The band gaps shown here for 9 crystals that contain oxygen come from MS2 calculations run in GPAW. The crystal structures had been relaxed with PBEsol before these calculations. The mean atomic mass is not a calculated result but follows from the formula.

```
crystal         mean atomic mass (u)  band gap (eV)
LiBO2 (P2_1/c)                  12.4            6.0
LiAlO2 (R-3m)                   16.5            6.9
GaBO3 (R-3c)                    25.7            4.5
Ti3GeO8 (R3m)                   28.7            4.0
MgGeO3 (R-3)                    29.0            4.3
Al3BiO6 (C2)                    38.6            3.7
HfSiO4 (F-43m)                  45.1            5.2
Cu4SeSO2 (P2)                   49.7            0.0
Fe2PbO4 (Ama2)                  54.7            0.6
```

As a rule, a higher mean atomic mass goes with a smaller band gap in this table, though not in every case. HfSiO4 and Ti3GeO8 go against this tendency. The mean atomic mass of HfSiO4 is higher (45.1 u against 28.7 u), but its band gap is larger (5.2 eV against 4.0 eV). The largest band gap in the table belongs to LiAlO2 (6.9 eV), the smallest to Cu4SeSO2 (0.0 eV).